Each row is one of 9 crystals that contain arsenic. The columns give the band gap and volume per atom. These are calculated values, obtained with PBE+D3(BJ) in SIESTA.

| crystal | band gap (eV) | volume per atom (Å³) |
|---|---|---|
| BAs (zinc blende) | 1.406 | 13.83 |
| Al2Ga2AsP3 (Fmm2) | 1.434 | 21.09 |
| Al3AsP2 (Imm2) | 1.435 | 21.27 |
| AlGa3As2P2 (Cm) | 1.217 | 21.80 |
| CdAs2 (I4_122) | 0.381 | 24.69 |
| Al3GaSb2As2 (Pmm2) | 0.650 | 26.21 |
| In4As3P (Pm) | 0.000 | 28.31 |
| InAs (zinc blende) | 0.000 | 28.87 |
| CaMgAsI (Pmm2) | 1.169 | 35.95 |

The largest volume per atom belongs to CaMgAsI (35.95 Å³). The smallest volume per atom belongs to BAs (13.83 Å³). Crystals with a larger band gap mostly have a smaller volume per atom. There are exceptions.

One exception is Al3AsP2. It has a larger band gap than BAs (1.435 eV against 1.406 eV), but its volume per atom is larger (21.27 Å³ against 13.83 Å³). CaMgAsI and CdAs2 are another exception. CaMgAsI has the larger band gap (1.169 eV against 0.381 eV), but its volume per atom is larger: 35.95 Å³ against 24.69 Å³.